## Crystals of space group P-6m2 that contain fluorine: calculated minimum optical phonon frequency and formation energy

The table lists the minimum optical phonon frequency and formation energy of 11 crystals of space group P-6m2 that contain fluorine, calculated with PBEsol in VASP.

| crystal | min. optical phonon at Γ (cm⁻¹) | formation energy (eV/atom) |
|---|---|---|
| CsCdCO3F | -294.0 | -1.73 |
| LaMg2Te3F | 65.5 | -1.66 |
| Mg2ScSe3F | 87.0 | -1.80 |
| NaCdCO3F | -190.1 | -1.71 |
| MgZnAsF | -130.7 | -1.23 |
| KSrSiO3F | -120.4 | -2.68 |
| NaSrCO3F | -116.3 | -2.38 |
| RbSrCO3F | 85.2 | -2.49 |
| KSrGeO3F | -151.2 | -2.22 |
| MgZnNF | 135.6 | -1.31 |
| KSrCO3F | 60.1 | -2.49 |

The minimum optical phonon frequency shows no systematic dependence on the formation energy among these crystals. Negative entries among the tabulated phonon frequencies correspond to imaginary frequencies. They mark structures that are not stable in the form considered.